Comparison of change in volume per atom, gap between filled and empty levels, substitution energy and distance to the site's neighbours across tellurium-doped crystals

Listed below are the change in volume per atom, gap between filled and empty levels, substitution energy and distance to the site's neighbours of 9 tellurium-doped crystals. None of the values is taken from experiment: each was calculated with PBEsol, with the unnamed plane-wave code used for the runs.

| crystal | crystal structure | defect | change in volume (%) | gap between filled and empty levels (eV) | substitution energy (eV) | mean distance to neighbours (Å) |
|---|---|---|---|---|---|---|
| Al4GaSb5 | Imm2 | Te-doped, cell of 30 atoms | 1.0 | 0.00 | 0.5 | 2.76 |
| AlIn4Sb2P3 | R3m | Te-doped, cell of 30 atoms | 1.2 | 0.00 | 0.2 | 2.80 |
| AlGa2As3 | Imm2 | Te-doped, +0.75% biaxial strain in the (001) plane, cell of 30 atoms | 1.5 | 0.00 | 1.0 | 2.69 |
| CdSiP2 | I-42d | Te-doped, cell of 32 atoms | 2.0 | 0.00 | 1.4 | 2.72 |
| TlAg2I3 | Cmcm | Te-doped, cell of 24 atoms | −1.1 | 0.23 | 1.6 | 2.68 |
| Sc2S3 | Fddd | Te-doped, cell of 40 atoms | 1.7 | 0.58 | 1.6 | 2.82 |
| CaF2 | fluorite | Te-doped, cell of 24 atoms | 4.9 | 1.01 | 9.7 | 2.53 |
| ZrO2 | P4_2/nmc | Te-doped, cell of 24 atoms | 2.2 | 3.20 | 8.0 | 2.09 |
| HfO2 | P4_2/nmc | Te-doped, cell of 48 atoms | 0.8 | 3.50 | 8.2 | 2.16 |

If the crystals that contain aluminium are taken separately, 3 in number, their mean gap between filled and empty levels is found to be 0.00 eV, compared with 1.42 eV for the remainder. The gap between filled and empty levels and the substitution energy are seen to rise together in most cases, so that crystals with a larger gap between filled and empty levels tend to show a higher substitution energy. An exception to this is found in Te-doped ZrO2 and Te-doped CaF2. The gap between filled and empty levels of Te-doped ZrO2 is larger (3.20 eV against 1.01 eV), yet its substitution energy is lower, at 8.0 eV compared with 9.7 eV.

Neutral defects are considered, and the energies are referred to the pure elements as the source and sink of atoms.